Crystals that contain bismuth: volume per atom, density and maximum atomic spin moment

All values in this table were calculated with PBEsol, using GPAW. It covers the volume per atom, density and maximum atomic spin moment of 8 crystals that contain bismuth.

```
crystal     structure  volume per atom (Å³)  density (g/cm³)  max. spin moment of an atom (μB)
BaNbMnBi2       I-4m2                  27.0            8.647                              3.08
CaMnBi2        P4/nmm                  26.0            8.175                              3.52
YGaRu3Bi        P-6m2                  18.5           10.042                              0.25
Fe6SnBi         P-6m2                  14.1            9.775                              2.37
KLaFeBiO6       F-43m                  13.2            6.773                              2.44
AlRuBi2O6        R-3m                  11.8            9.004                              0.76
Fe2BiAsO6          R3                  11.8            6.940                              3.52
TiFeRuBiO6         R3                  11.4            7.417                              3.58
```

A higher density mostly went together with a smaller maximum atomic spin moment. Against the tendency, CaMnBi2 shows a higher density than KLaFeBiO6 (8.175 g/cm³ vs. 6.773 g/cm³), while its maximum atomic spin moment is larger (3.52 μB vs. 2.44 μB). TiFeRuBiO6 came out with the largest maximum atomic spin moment, 3.58 μB. At the other end, YGaRu3Bi gave 0.25 μB.